The table covers 7 crystals that contain germanium. Each row gives effective hole mass and band gap as calculated with PBE, using VASP. The geometries are those relaxed with rVV10, a separate step with another method.

```
crystal	hole mass (mₑ)	band gap (eV)
Ga2Ge2O5 (P-3m1)	1.049	0.7
GeSnS2 (Pmn2_1)	0.362	0.9
Ge2Pb2TeSe2S (Pm)	0.348	0.5
Sc2Ge2Se5 (P-3m1)	0.600	0.8
InGe2SbSe5 (P3m1)	0.438	0.6
Sc2Ge2S5 (P-3m1)	0.571	1.0
Ge2SeS (Pmn2_1)	0.374	1.0
```

Of all the crystals here, Ga2Ge2O5 comes out with the largest effective hole mass (1.049 mₑ), while Ge2Pb2TeSe2S has the smallest (0.348 mₑ). I see no clear relation between the effective hole mass and the band gap in this table. Averaged over the crystals that contain sulfur, 4 in all, the effective hole mass is 0.414 mₑ. For the rest it is 0.696 mₑ.